The table holds the ionisation energy, electron affinity and band gap of 11 films that contain oxygen. All values are my own calculations with LAK, run in VASP 6.6.1. Before these calculations I relaxed the structures with PBEsol.

| crystal | crystal structure | film | ionisation energy (eV) | electron affinity (eV) | band gap (eV) |
|---|---|---|---|---|---|
| SrCO3(001) | Pnma | 4.2 Å | 5.314 | 0.932 | 4.4 |
| SrLaGaO4(100) | I4mm | 9.6 Å | 4.652 | 1.513 | 3.1 |
| CsInO2(11-20) | P6_3/mmc | 8.5 Å | 3.649 | 1.571 | 2.1 |
| Al2O3(0001) | R-3c | 6.5 Å | 7.575 | 1.644 | 5.9 |
| HfO2(100) | P4_2/nmc | 5.3 Å | 4.941 | 1.998 | 2.9 |
| ZrHfO4(100) | Pmmn | 7.1 Å | 6.164 | 2.072 | 4.1 |
| MgO(110) | rock salt | 7.4 Å | 4.888 | 2.517 | 2.4 |
| BiAsO4(001) | I4_1/a | 8.7 Å | 7.615 | 4.232 | 3.4 |
| TiO2(10-11) | P6_222 | 7.8 Å | 8.298 | 4.314 | 4.0 |
| CaMnO3(100) | Pnma | 5.3 Å | 5.929 | 4.543 | 1.4 |
| GeO2(101) | – | 7 Å, O at the surface | 7.781 | 4.702 | 3.1 |

I see the ionisation energy and the electron affinity rising together in most cases: a crystal with a higher ionisation energy usually has a larger electron affinity. Compare Al2O3(0001) with MgO(110): the first has the higher ionisation energy (7.575 eV against 4.888 eV) and still the smaller electron affinity (1.644 eV against 2.517 eV). The highest ionisation energy here belongs to TiO2(10-11), at 8.298 eV. At the other end is CsInO2(11-20), with 3.649 eV.